Crystals that contain nitrogen compared by maximum zone-centre phonon frequency without LO shift, volume per atom and minimum optical phonon frequency

This covers 7 crystals that contain nitrogen. The maximum zone-centre phonon frequency without LO shift, volume per atom and minimum optical phonon frequency in the table were all obtained from HSE06 calculations in the unnamed plane-wave code.

```json
[
  {"crystal": "Er3InN (Pm-3m)", "max. phonon at Γ, no LO shift (cm⁻¹)": 406, "volume per atom (Å³)": 21.482, "min. optical phonon at Γ (cm⁻¹)": 109},
  {"crystal": "Y3InN (Pm-3m)", "max. phonon at Γ, no LO shift (cm⁻¹)": 407, "volume per atom (Å³)": 22.143, "min. optical phonon at Γ (cm⁻¹)": 115},
  {"crystal": "AlGa4InN6 (Cmmm)", "max. phonon at Γ, no LO shift (cm⁻¹)": 707, "volume per atom (Å³)": 9.755, "min. optical phonon at Γ (cm⁻¹)": 129},
  {"crystal": "GaN (wurtzite)", "max. phonon at Γ, no LO shift (cm⁻¹)": 708, "volume per atom (Å³)": 11.370, "min. optical phonon at Γ (cm⁻¹)": 145},
  {"crystal": "InNi3N (Pm-3m)", "max. phonon at Γ, no LO shift (cm⁻¹)": 560, "volume per atom (Å³)": 11.231, "min. optical phonon at Γ (cm⁻¹)": 153},
  {"crystal": "Sc3InN (Pm-3m)", "max. phonon at Γ, no LO shift (cm⁻¹)": 478, "volume per atom (Å³)": 17.611, "min. optical phonon at Γ (cm⁻¹)": 156},
  {"crystal": "Ti4C3N (Pm-3m)", "max. phonon at Γ, no LO shift (cm⁻¹)": 632, "volume per atom (Å³)": 9.783, "min. optical phonon at Γ (cm⁻¹)": 305}
]
```

The largest volume per atom here belongs to Y3InN, at 22.143 Å³. The smallest volume per atom belongs to AlGa4InN6, at 9.755 Å³. As a rule, a larger volume per atom goes along with a lower maximum zone-centre phonon frequency without LO shift in this table, though it doesn't hold for every pair. GaN and Ti4C3N go against it. The volume per atom of GaN is larger than that of Ti4C3N (11.370 Å³ and 9.783 Å³), but the maximum zone-centre phonon frequency without LO shift of GaN is higher: 708 cm⁻¹ compared with 632 cm⁻¹. GaN and InNi3N have nearly the same volume per atom (11.370 Å³ and 11.231 Å³), but clearly different values of maximum zone-centre phonon frequency without LO shift: 708 cm⁻¹ and 560 cm⁻¹.